## Work function and density of states near the Fermi level of sheets that contain sulfur

The table lists the work function and density of states near the Fermi level of 8 sheets that contain sulfur. All values were calculated with PBEsol in GPAW 26.7.0. Before these calculations, the structures had been relaxed with a different method, PBE+D3(BJ).

```json
[
  {"crystal": "ScNbS4", "form": "single layer", "work function (eV)": 6.1, "DOS within 0.2 eV of the Fermi level (states/eV per atom)": 0.1},
  {"crystal": "TaS2", "form": "2 layers", "work function (eV)": 5.2, "DOS within 0.2 eV of the Fermi level (states/eV per atom)": 0.5},
  {"crystal": "TaNbSe2S2", "form": "2 layers", "work function (eV)": 5.8, "DOS within 0.2 eV of the Fermi level (states/eV per atom)": 0.7},
  {"crystal": "ZrTaS4", "form": "single layer", "work function (eV)": 5.3, "DOS within 0.2 eV of the Fermi level (states/eV per atom)": 0.4},
  {"crystal": "NbS2", "form": "5 layers", "work function (eV)": 5.5, "DOS within 0.2 eV of the Fermi level (states/eV per atom)": 0.6},
  {"crystal": "TaSnS4", "form": "2 layers", "work function (eV)": 5.6, "DOS within 0.2 eV of the Fermi level (states/eV per atom)": 0.4},
  {"crystal": "VS2", "form": "2 layers", "work function (eV)": 5.6, "DOS within 0.2 eV of the Fermi level (states/eV per atom)": 0.7},
  {"crystal": "Nb3MoS8", "form": "single layer", "work function (eV)": 6.2, "DOS within 0.2 eV of the Fermi level (states/eV per atom)": 0.7}
]
```

There is no clear trend between work function and density of states near the Fermi level in this set of crystals.